For 8 crystals with the bcc structure, lattice parameter a and density were computed with VASP 6.6.1 at the SCAN level and are collected below.

| crystal | a (Å) | density (g/cm³) |
|---|---|---|
| W | 3.15 | 19.5 |
| Pd | 3.09 | 12.0 |
| Ag | 3.25 | 10.5 |
| Lu | 3.83 | 10.4 |
| Mo | 3.15 | 10.2 |
| Cd | 3.51 | 8.6 |
| Ba | 5.04 | 3.6 |
| Ca | 4.43 | 1.5 |

With 5.04 Å, the lattice parameter a of Ba is the largest in the set. At the other end, Pd has 3.09 Å. In general, density falls as lattice parameter a rises in this set. For Ag and Mo, the trend is reversed: 3.25 Å against 3.15 Å in lattice parameter a, but 10.5 g/cm³ against 10.2 g/cm³ in density, so the density of Ag is higher. With a lattice parameter a of 3.15 Å, W is close to Pd (3.09 Å). Their densities, however, are 19.5 g/cm³ and 12.0 g/cm³.